These are my revTPSS results from VASP 6.6.1 for 6 crystals that contain lead, listing the Poisson's ratio, shear modulus and band gap of each.

```
crystal                     Poisson's ratio  shear modulus (GPa)  band gap (eV)
PbTiO3 (cubic perovskite)              0.27                  104          1.646
HfPbO3 (cubic perovskite)              0.28                   92          2.433
PbZrO3 (cubic perovskite)              0.29                   82          2.361
SnPbTeS (P4/mmm)                       0.27                   27          0.000
PbTe (rock salt)                       0.25                   25          0.822
CsPbBr3 (cubic perovskite)             0.31                    9          1.833
```

CsPbBr3 has the highest Poisson's ratio in the table at 0.31, and PbTe has the lowest Poisson's ratio at 0.25. I see a tendency for a higher Poisson's ratio to come with a larger band gap, with a few entries that don't follow it. I'd point to CsPbBr3 and HfPbO3 as one exception. The Poisson's ratio is 0.31 for CsPbBr3 and 0.28 for HfPbO3, while the band gap is 1.833 eV for CsPbBr3 and 2.433 eV for HfPbO3, so the band gap of CsPbBr3 is smaller despite its higher Poisson's ratio.